### Calculated lattice parameter a and band gap for crystals of space group F-43m that contain oxygen

Calculations with PBEsol in GPAW gave the lattice parameter a and band gap for 14 crystals of space group F-43m that contain oxygen, which are tabulated below.

| crystal | a (Å) | band gap (eV) |
|---|---|---|
| TiSiO4 | 7.929 | 4.11 |
| CaHfSnPbO6 | 8.143 | 3.27 |
| Mg4SiSnO8 | 8.365 | 3.13 |
| KLaHfTiO6 | 7.989 | 2.38 |
| BaSrMgTeO6 | 8.014 | 2.37 |
| SrHfTiSnO6 | 8.009 | 2.34 |
| BaZrTiSnO6 | 8.087 | 2.20 |
| SiPb6O8 | 10.568 | 2.09 |
| BaNaRePbO6 | 8.187 | 1.92 |
| KBaNbPbO6 | 8.264 | 1.52 |
| CaNbCrPbO6 | 7.816 | 0.38 |
| Co5O8 | 7.958 | 0.00 |
| VMnCr4O8 | 8.369 | 0.00 |
| RbNaTa4O12 | 10.481 | 0.00 |

The largest lattice parameter a in the table was found for SiPb6O8, at 10.568 Å, and the smallest for CaNbCrPbO6, at 7.816 Å. No clear relation between the lattice parameter a and the band gap was found in this table. For TiSiO4 and Co5O8, the lattice parameter a was almost equal (7.929 Å against 7.958 Å), whereas the band gap differed clearly (4.11 eV against 0.00 eV).